Here we collect 14 crystals of four elements. For each one the table gives the band gap and density, calculated with r2SCAN using GPAW 26.7.0.

```
crystal              band gap (eV)  density (g/cm³)
TaCo3Ru3Mo (P4mm)              0.0            12.10
TaNbWP3 (Amm2)                 0.0             9.89
YTaSiGe (Pmc2_1)               0.0             8.38
SrAl2PbO6 (P4/mmm)             0.0             6.86
BaLaAuSi3 (Amm2)               0.0             6.28
Sr3HfTi2O9 (P4/mmm)            2.2             5.93
BeCdSn2As4 (I-42m)             0.3             5.47
GaAg2BiS4 (I-42m)              0.8             5.22
SnGeSiC (P3m1)                 0.0             5.20
BaCaTi2O6 (P4/mmm)             2.2             5.04
ZrAlAgTe4 (I-4)                1.2             5.02
AlGaPN (P3m1)                  0.0             3.84
Na3CaLuSe4 (P-43m)             2.9             3.68
K2NaRhF6 (Fm-3m)               2.5             3.62
```

The highest density in the table belongs to TaCo3Ru3Mo (12.10 g/cm³). The lowest density belongs to K2NaRhF6 (3.62 g/cm³). Crystals with a higher density tend to have a smaller band gap, though not in every case. Compare Sr3HfTi2O9 with AlGaPN: Sr3HfTi2O9 has a higher density (5.93 g/cm³ versus 3.84 g/cm³), and still its band gap of 2.2 eV is larger than the 0.0 eV of AlGaPN. Taking only the 3 crystals that contain tantalum, the mean density comes to 10.12 g/cm³. The rest of the table gives 5.11 g/cm³.